**Calculated distance to the site's neighbours and gap between filled and empty levels for boron-doped crystals**

For this report, 6 boron-doped crystals were studied. Their distance to the site's neighbours and gap between filled and empty levels, as calculated with rVV10 in the unnamed code, are shown in the table.

| crystal | crystal structure | defect | mean distance to neighbours (Å) | gap between filled and empty levels (eV) |
|---|---|---|---|---|
| C | Fmmm | B-doped, cell of 48 atoms | 1.4892 | 0.00 |
| SnSe2 | CdI2 type | B-doped, cell of 27 atoms | 2.5811 | 0.00 |
| Sb2Te3 | R-3m | B-doped, cell of 35 atoms | 3.1733 | 0.40 |
| InSe | P-6m2 | B-doped, cell of 32 atoms | 2.2592 | 0.00 |
| GeSb2Te4 | R3m | B-doped, cell of 28 atoms | 2.9209 | 0.11 |
| SnS2 | CdI2 type | B-doped, cell of 27 atoms | 2.3880 | 0.03 |

As a rough trend, the distance to the site's neighbours is larger for crystals whose gap between filled and empty levels is larger. An exception is B-doped SnS2: its gap between filled and empty levels is larger than that of B-doped SnSe2 (0.03 eV against 0.00 eV), yet its distance to the site's neighbours is smaller (2.3880 Å against 2.5811 Å).